In this table you will find 7 films that contain carbon. I computed their surface energy, density of states near the Fermi level and work function with PBEsol, running VASP.

```
crystal        crystal structure    film  surface energy (J/m²)  DOS within 0.2 eV of the Fermi level (states/eV per atom)  work function (eV)
VWCN(11-20)                  R3m   4.5 Å                   2.68                                                       0.56               4.655
Zr3CN2(001)               I4/mmm  13.8 Å                   1.37                                                       0.26               2.540
Sc3CoC4(010)                Immm  10.7 Å                   2.60                                                       0.53               3.946
ZrHfCN(110)               P4/mmm   6.9 Å                   1.72                                                       0.25               2.986
Hf4TiC5(100)                C2/m   4.6 Å                   4.45                                                       0.81               4.002
Nb2CN(10-10)                R-3m   4.5 Å                   3.04                                                       0.64               4.260
TaSiC2(10-10)             P6_3mc  11.1 Å                   1.78                                                       0.22               4.864
```

At one end of the range in density of states near the Fermi level stands Hf4TiC5(100) with 0.81 states/eV per atom, at the other TaSiC2(10-10) with 0.22 states/eV per atom. If I compare two crystals from the table, the one with the higher density of states near the Fermi level more often than not has the higher surface energy. Not every pair fits. For Zr3CN2(001) and TaSiC2(10-10) the density of states near the Fermi level is 0.26 states/eV per atom and 0.22 states/eV per atom, the surface energy 1.37 J/m² and 1.78 J/m², so Zr3CN2(001) has the lower surface energy in spite of its higher density of states near the Fermi level.